Results for crystals that contain tin: minimum direct gap and effective electron mass

This page collects calculated minimum direct gap and effective electron mass for 13 crystals that contain tin. The calculations used PBE as implemented in CP2K 2026.2. The crystal structures were relaxed beforehand with r2SCAN. The mean atomic mass is not a calculated result. It follows from the formula.

| crystal | mean atomic mass (u) | minimum direct gap (eV) | electron mass (mₑ) |
|---|---|---|---|
| Ge4SnTe4Se (Cm) | 99.9 | 0.53 | 0.255 |
| Cs2SnCl6 (Fm-3m) | 66.4 | 2.66 | 0.604 |
| Hf3SnO8 (Pm-3m) | 65.2 | 0.55 | 0.288 |
| CdSnO3 (C2/m) | 55.8 | 0.77 | 0.187 |
| Ba2TiSnO6 (Fm-3m) | 53.7 | 2.86 | 0.459 |
| ZrIn2SnO6 (R32) | 53.6 | 1.55 | 0.866 |
| SnO2 (Fd-3m) | 50.2 | 1.62 | 0.257 |
| NaLaSn2O6 (P4/mmm) | 49.5 | 2.03 | 0.204 |
| SiSn3O8 (C2/m) | 42.7 | 1.24 | 0.212 |
| Zn2GeSnO6 (C2/m) | 41.8 | 1.57 | 0.217 |
| SiGeSnO6 (P1) | 35.0 | 3.26 | 0.482 |
| Mg2GeSnO6 (R3) | 33.6 | 3.41 | 0.307 |
| Si3SnO8 (Fmm2) | 27.6 | 3.59 | 0.869 |

The minimum direct gap is largest for Si3SnO8 and smallest for Ge4SnTe4Se, with values of 3.59 eV and 0.53 eV. Crystals with a higher mean atomic mass mostly have a smaller minimum direct gap. Cs2SnCl6 and SiSn3O8 break the pattern. Cs2SnCl6 has the higher mean atomic mass, 66.4 u to 42.7 u, but its minimum direct gap is larger, 2.66 eV to 1.24 eV. A further case is Ba2TiSnO6 against Zn2GeSnO6: mean atomic mass of 53.7 u for Ba2TiSnO6 and 41.8 u for Zn2GeSnO6, so Ba2TiSnO6 has the higher mean atomic mass, whereas the minimum direct gap of Ba2TiSnO6 is larger (2.86 eV against 1.57 eV). Cs2SnCl6 and Hf3SnO8 have nearly the same mean atomic mass (66.4 u and 65.2 u) but clearly different minimum direct gaps (2.66 eV and 0.55 eV).

Not every crystal listed here is known to be possible to make, and some exist only as calculations.